### Crystals that contain phosphorus, Fermi velocity and density of states near the Fermi level

This entry lists 11 crystals that contain phosphorus together with their Fermi velocity and density of states near the Fermi level, which I obtained from LDA calculations in SIESTA. I used structures relaxed with PBEsol as input for these calculations. I did not calculate the mean atomic mass. It comes from the chemical formula alone.

| crystal | structure | mean atomic mass (u) | mean Fermi velocity (×10⁵ m/s) | DOS within 0.2 eV of the Fermi level (states/eV per atom) |
|---|---|---|---|---|
| AlGaPN | R3m | 35.4 | 5.26 | 0.153 |
| Mn2PF | R-3m | 40.0 | 2.76 | 0.819 |
| SiGeP2 | Cm | 40.7 | 13.18 | 0.192 |
| Ni2PF | R-3m | 41.8 | 2.45 | 0.385 |
| Co2PF | R-3m | 42.0 | 2.64 | 0.711 |
| Cu2PF | R-3m | 44.3 | 5.91 | 0.313 |
| VNiP | half-Heusler | 46.9 | 1.78 | 0.893 |
| FeNiPBr | P3m1 | 56.4 | 1.64 | 0.853 |
| GaSbPN | P3m1 | 59.1 | 11.69 | 0.263 |
| GaInP2 | R-3m | 61.6 | 7.27 | 0.541 |
| TaP | WC type | 106.0 | 4.00 | 0.153 |

The 3 crystals that contain nickel have a mean density of states near the Fermi level of 0.710 states/eV per atom, the others one of 0.393 states/eV per atom. On the whole, the density of states near the Fermi level is lower where the Fermi velocity is higher. GaInP2 does not fit this: its Fermi velocity is higher than that of TaP (7.27 ×10⁵ m/s against 4.00 ×10⁵ m/s), yet its density of states near the Fermi level is higher (0.541 states/eV per atom against 0.153 states/eV per atom).